Table of outward shift of the neighbours, defect formation energy and maximum shift of a host atom for point defects in crystals that contain lithium

Calculated outward shift of the neighbours, defect formation energy and maximum shift of a host atom of 17 point defects in crystals that contain lithium (SevenNet-0+D3(BJ), SevenNet 0.13.0).

```
crystal    crystal structure                                                                 defect  mean outward shift of neighbours (Å)  defect formation energy (eV)  max. shift of a host atom (Å)
LiNO3                   R-3c                                            N vacancy, cell of 39 atoms                                 −0.36                           3.1                           1.23
LiBO2                  I-42d                                            O vacancy, cell of 31 atoms                                 −0.27                           6.9                           0.32
Li3Bi               P6_3/mmc                            Li vacancy (11-fold site), cell of 23 atoms                                 −0.11                           1.1                           0.45
LiC                     Immm                                     Li-on-C antisite, cell of 32 atoms                                 −0.10                           3.3                           0.73
NaLiNb2O6                 R3                                    Nb-on-Li antisite, cell of 40 atoms                                 −0.07                           2.3                           0.22
LiNbO3                   R-3                                    Nb-on-Li antisite, cell of 40 atoms                                 −0.04                           1.9                           0.23
Li3N                  P6/mmm                             Li vacancy (2-fold site), cell of 31 atoms                                  0.03                           1.8                           0.10
Li2TaSbO6                 R3                              O vacancy (site 2 of 2), cell of 39 atoms                                  0.08                           4.1                           0.85
Li2ZrF6                P-31m                                           Li vacancy, cell of 26 atoms                                  0.09                           6.4                           0.16
LiF                   I4/mmm   F vacancy, +0.5% biaxial strain in the (001) plane, cell of 31 atoms                                  0.13                           5.9                           0.14
LiAlSe2                 R-3m                                           Al vacancy, cell of 27 atoms                                  0.15                           4.2                           0.15
LiHF2                   R-3m    H vacancy, −2% biaxial strain in the (0001) plane, cell of 31 atoms                                  0.15                           2.6                           0.15
LiTaO3                   R3c                                            O vacancy, cell of 39 atoms                                  0.16                           6.2                           0.28
Li8CeO6                  R-3                             Li vacancy (3-fold site), cell of 29 atoms                                  0.16                           3.6                           0.17
Li2TaPO6                  R3                                            P vacancy, cell of 39 atoms                                  0.19                          13.7                           0.86
Li2HfF6                P-31m                                            F vacancy, cell of 26 atoms                                  0.23                           6.2                           0.28
LiCl                    Immm  Cl vacancy, +1.5% biaxial strain in the (110) plane, cell of 53 atoms                                  0.23                           2.7                           0.24
```

At 1.23 Å, the maximum shift of a host atom of the N vacancy in LiNO3 is the largest maximum shift of a host atom in the table. At 0.10 Å, that of the Li vacancy in Li3N is the smallest maximum shift of a host atom. Across the table, maximum shift of a host atom and outward shift of the neighbours vary without a clear relation. Mean maximum shift of a host atom: 0.66 Å for the 3 crystals that contain tantalum, 0.33 Å for the rest.

Each defect is neutral, and its energy assumes exchange of atoms with the pure elements.